For 8 crystals that contain bromine we calculated the minimum direct gap and mean nearest-neighbour distance with PBE, using VASP, and collected the results in the table below.

| crystal | structure | minimum direct gap (eV) | mean nearest-neighbour distance (Å) |
|---|---|---|---|
| Rb2SnI3Br3 | Fmm2 | 0.5 | 3.04 |
| Cs2InAuBr6 | I4/mmm | 1.4 | 2.87 |
| K2CuBiBr6 | Fm-3m | 1.5 | 2.92 |
| K2SnBr6 | P2_1/c | 1.8 | 2.82 |
| Mg2Cd2P2BrCl | C2 | 2.0 | 2.48 |
| Rb4P3Br3 | Cm | 2.0 | 2.93 |
| La2I3Br3 | P-6 | 2.5 | 3.20 |
| Li5Br4Cl | I4/mmm | 5.1 | 2.64 |

In this table the minimum direct gap and the mean nearest-neighbour distance show no clear relation. The mean nearest-neighbour distance ranges from 2.48 Å for Mg2Cd2P2BrCl to 3.20 Å for La2I3Br3.